# Table of Poisson's ratio and formation energy, crystals of space group Pmm2

Calculations with SevenNet-l3i5 in SevenNet 0.13.0 gave the Poisson's ratio and formation energy shown here. The set covers 14 crystals of space group Pmm2.

```
crystal      Poisson's ratio  formation energy (eV/atom)
GaAg6Sb               0.4409                        0.01
In2Ni6BiSb            0.4074                       -0.04
Fe3CoNi5Pt3           0.3462                       -0.14
ZrTiW2Si4             0.3434                       -0.32
Co6Si5Ge              0.3411                       -0.42
MnFe2Ni5Pd4           0.3329                       -0.06
TiSnPb2O6             0.3241                       -1.84
SrZr2PbO6             0.3101                       -2.81
Sr2ZrHfO6             0.3032                       -3.28
BaCaZr2O6             0.2975                       -3.18
CaTi2PbO6             0.2754                       -2.72
BaSrZrTiO6            0.2667                       -3.16
Ba2SrZr3O9            0.2664                       -3.22
BaSrTiSnO6            0.2452                       -2.65
```

The Poisson's ratio is highest for GaAg6Sb and lowest for BaSrTiSnO6. The two values are 0.4409 and 0.2452. A higher Poisson's ratio usually goes with a higher formation energy in this table. Not all pairs follow the trend. Sr2ZrHfO6 has a higher Poisson's ratio than BaSrTiSnO6 (0.3032 vs. 0.2452). Its formation energy is lower, though: -3.28 eV/atom vs. -2.65 eV/atom. Split the table by whether the crystals contain oxygen. The 8 that do have a mean Poisson's ratio of 0.2861. The others have 0.3686.